# Computed formation energy and band gap for crystals that contain magnesium

This table covers 9 crystals that contain magnesium. The formation energy and band gap shown for each were computed with PBE, and the runs were done in VASP 6.6.1.

```
crystal               formation energy (eV/atom)  band gap (eV)
Mg3W2 (Fmmm)                              0.3918           0.00
LaMg2B (P6_222)                           0.2309           0.00
MgOsP2 (R3m)                             −0.0024           0.00
MgAl3B8 (Pmmm)                           −0.1023           0.00
Mg3Hg (P6_3/mmc)                         −0.1555           0.00
Mg2Zn3SnSe3S3 (P31m)                     −0.7660           0.85
Mg7ZnS8 (P3m1)                           −1.3443           3.12
Mg2VInO6 (Cc)                            −2.2315           2.17
Mg5ZnO6 (P31m)                           −2.4597           2.93
```

In general, crystals with a higher formation energy have a smaller band gap, although the relation is only approximate. The trend does not hold for Mg7ZnS8 and Mg2VInO6. With −1.3443 eV/atom against −2.2315 eV/atom, Mg7ZnS8 has the higher formation energy, and still its band gap, at 3.12 eV, is larger than that of Mg2VInO6, at 2.17 eV. The 3 crystals that contain zinc have a mean formation energy of −1.5233 eV/atom, and the others one of −0.3115 eV/atom.